Computed mean nearest-neighbour distance and entropy at 298 K of crystals that contain magnesium

The table lists 9 crystals that contain magnesium. For each, it gives the mean nearest-neighbour distance and entropy at 298 K. The values were calculated with PBEsol in VASP.

| crystal | structure | mean nearest-neighbour distance (Å) | entropy at 298 K (J/(K·mol of atoms)) |
|---|---|---|---|
| MgScB4 | Pmmm | 2.01 | 11 |
| BaMg2BiAs | C2/m | 2.89 | 39 |
| Mg3Sb2 | C2/m | 2.87 | 38 |
| Na2MgZnAs2 | P-4m2 | 2.75 | 35 |
| MgGeAs2 | I-42d | 2.48 | 33 |
| MgHgO2 | R-3m | 2.02 | 23 |
| Mg4Cu4SnSb3 | P-43m | 2.66 | 34 |
| CaMgCdSb2 | P3m1 | 2.93 | 41 |
| MgSc | CsCl type | 3.09 | 32 |

The largest mean nearest-neighbour distance belonged to MgSc. It came to 3.09 Å. The smallest belonged to MgScB4, at 2.01 Å. We saw a tendency in the table. Where the entropy at 298 K was higher, the mean nearest-neighbour distance was mostly larger too. Compare Mg3Sb2 with MgSc. The entropy at 298 K of Mg3Sb2 was 38 J/(K·mol of atoms), that of MgSc was 32 J/(K·mol of atoms). The mean nearest-neighbour distance came to 2.87 Å and 3.09 Å. So the mean nearest-neighbour distance of Mg3Sb2 was smaller, against the tendency.